What follows is a table of formation energy, density, maximum zone-centre phonon frequency without LO shift and lattice parameter a for 9 crystals of space group Pm-3n, computed with MACE 0.3.16 at the MACE-MPA-0 level.

| crystal | formation energy (eV/atom) | density (g/cm³) | max. phonon at Γ, no LO shift (cm⁻¹) | a (Å) |
|---|---|---|---|---|
| Re3Ge | 0.4409 | 17.822 | 209.6 | 4.8998 |
| TaNb3 | 0.0238 | 10.219 | 252.0 | 5.3061 |
| NiMo3 | 0.0224 | 9.809 | 206.7 | 4.8955 |
| Cr3Ge | −0.1101 | 7.864 | 292.1 | 4.5876 |
| Mn3Si | −0.3138 | 7.201 | 290.9 | 4.4642 |
| Cr3Si | −0.3278 | 6.708 | 350.6 | 4.5001 |
| Zr3Sn | −0.3903 | 7.437 | 208.4 | 5.5959 |
| V3Pt | −0.4301 | 10.402 | 231.1 | 4.8070 |
| Ta3Ir | −0.4553 | 17.961 | 205.0 | 5.1415 |

The lattice parameter a is largest for Zr3Sn, with 5.5959 Å, and smallest for Mn3Si, with 4.4642 Å. As a rule, though not without exceptions, the crystals whose maximum zone-centre phonon frequency without LO shift is higher are those whose lattice parameter a is smaller.

One departure from this trend is TaNb3: its maximum zone-centre phonon frequency without LO shift of 252.0 cm⁻¹ is higher than that of NiMo3 (206.7 cm⁻¹), yet its lattice parameter a, 5.3061 Å, is larger than the 4.8955 Å of NiMo3. In addition, the data set shows Zr3Sn with a higher maximum zone-centre phonon frequency without LO shift than Ta3Ir (208.4 cm⁻¹ and 205.0 cm⁻¹, respectively), and Zr3Sn still ends up with a larger lattice parameter a, 5.5959 Å as opposed to 5.1415 Å.